Computed Fermi velocities for selected crystals of three elements

The values in the table were not taken from experiment but calculated with PBE in FLEUR MaX-R8.1: they gave the Fermi velocities of 14 crystals of three elements. The mean atomic mass needed no calculation of the kind described above, since it followed from the formula alone.

| crystal | structure | mean atomic mass (u) | mean Fermi velocity (×10⁵ m/s) |
|---|---|---|---|
| MgAlAg2 | Heusler | 66.8 | 13.28 |
| LiIn2Pt | Heusler | 107.9 | 10.63 |
| GeSn2C | Pmm2 | 80.5 | 6.26 |
| AlSbP2 | P-4m2 | 52.7 | 5.00 |
| VMoN2 | P-3m1 | 43.7 | 4.76 |
| ZrMoN2 | R-3m | 53.8 | 4.73 |
| NiIrRu | P3m1 | 117.3 | 3.59 |
| CoNiTe2 | P-3m1 | 93.2 | 3.33 |
| ScTaS2 | P-3m1 | 72.5 | 3.18 |
| MnFePd2 | I-4m2 | 80.9 | 3.15 |
| NbAl2Ni | I-4m2 | 51.4 | 2.97 |
| TiTaN2 | P-6m2 | 64.2 | 2.48 |
| PtMoSi | half-Heusler | 106.4 | 2.37 |
| Co2NiRu | Pmm2 | 69.4 | 2.31 |

Comparing the columns for mean atomic mass and Fermi velocity revealed no clear tendency in either direction. At one end of the range stood MgAlAg2, with a Fermi velocity of 13.28 ×10⁵ m/s, the highest Fermi velocity in the table. At the other end stood Co2NiRu, with 2.31 ×10⁵ m/s.